Substitution energy and density of states near the Fermi level of tin-doped crystals that contain carbon

The following 14 tin-doped crystals that contain carbon are listed with their substitution energy and density of states near the Fermi level, as calculated in VASP with PBEsol.

\begin{tabular}{lrrrr}
\hline
crystal & crystal structure & defect & substitution energy (eV) & DOS within 0.4 eV of the Fermi level (states/eV per atom) \\
\hline
Ge2PbC3 & P3m1 & Sn-doped, cell of 24 atoms & 0.424 & 0.185 \\
Zr3NbC4 & R-3m & Sn-doped, cell of 32 atoms & 5.326 & 0.230 \\
Zr2TaC2N & I4/mmm & Sn-doped, cell of 30 atoms & 5.607 & 0.285 \\
HfTi3C2N2 & P4/mmm & Sn-doped, cell of 32 atoms & 5.991 & 0.296 \\
Zr3CN2 & P-3m1 & Sn-doped, cell of 24 atoms & 5.800 & 0.312 \\
HfTaNb2C4 & P4/mmm & Sn-doped, cell of 32 atoms & 5.401 & 0.312 \\
HfTiCO & R3m & Sn-doped, cell of 28 atoms & 4.560 & 0.327 \\
Hf2TiCN2 & P-3m1 & Sn-doped, cell of 24 atoms & 6.133 & 0.333 \\
HfTi2CN2 & Imm2 & Sn-doped, cell of 30 atoms & 6.015 & 0.336 \\
NbC & rock salt & Sn-doped, cell of 32 atoms & 5.578 & 0.368 \\
TiNbAlC & P-6m2 & Sn-doped, cell of 32 atoms & 0.097 & 0.378 \\
Ti2Nb2CN3 & Pmmm & Sn-doped, cell of 32 atoms & 5.970 & 0.383 \\
Ti4CN & Cmmm & Sn-doped, cell of 24 atoms & 3.221 & 0.586 \\
La3AlC & Pm-3m & Sn-doped, cell of 40 atoms & -1.688 & 0.742 \\
\hline
\end{tabular}

Of the crystals listed, Sn-doped La3AlC has the highest density of states near the Fermi level and Sn-doped Ge2PbC3 the lowest. Substitution energy and density of states near the Fermi level show no clear relation in this table. All defects are neutral, and their energies are for atom exchange with the pure elements.